**Screening crystals of space group Imm2 that contain carbon by density and density of states near the Fermi level**

This screening covered 12 crystals of space group Imm2 that contain carbon. Their density and density of states near the Fermi level were computed with PBE in VASP and are collected in the table.

| crystal | density (g/cm³) | DOS within 0.2 eV of the Fermi level (states/eV per atom) |
|---|---|---|
| TaNbCN | 11.1 | 0.52 |
| WSi2C3 | 6.7 | 0.46 |
| NbSi2C3 | 4.4 | 0.42 |
| Ta2Nb2WC5 | 11.9 | 0.40 |
| Zr2Si3Ge3C2 | 4.9 | 0.39 |
| TaNb2CN2 | 10.2 | 0.32 |
| Si3Ge3Pb2C2 | 6.0 | 0.28 |
| Si2GeC3 | 4.0 | 0.24 |
| Si5Ge2C3 | 3.9 | 0.15 |
| Si2C | 2.9 | 0.14 |
| Si4GeSnC4 | 4.5 | 0.10 |
| Si5C | 2.6 | 0.06 |

The highest density in the table, 11.9 g/cm³, is found for Ta2Nb2WC5. At the other end, Si5C has the lowest density, 2.6 g/cm³. Sorting the table by density of states near the Fermi level shows the density mostly increasing along with it. NbSi2C3 goes against the trend when set beside TaNb2CN2. Its density of states near the Fermi level is higher, 0.42 states/eV per atom against 0.32 states/eV per atom, while its density is lower, 4.4 g/cm³ against 10.2 g/cm³. WSi2C3 and Ta2Nb2WC5 also go against the tendency: WSi2C3 has the higher density of states near the Fermi level (0.46 states/eV per atom against 0.40 states/eV per atom), yet its density is lower than that of Ta2Nb2WC5 (6.7 g/cm³ against 11.9 g/cm³). Among the crystals that contain tantalum, 3 in number, the mean density is 11.1 g/cm³, against 4.4 g/cm³ among the others.

As is usual for PBE, the calculated volumes tend to be slightly too large, and the densities correspondingly slightly too low.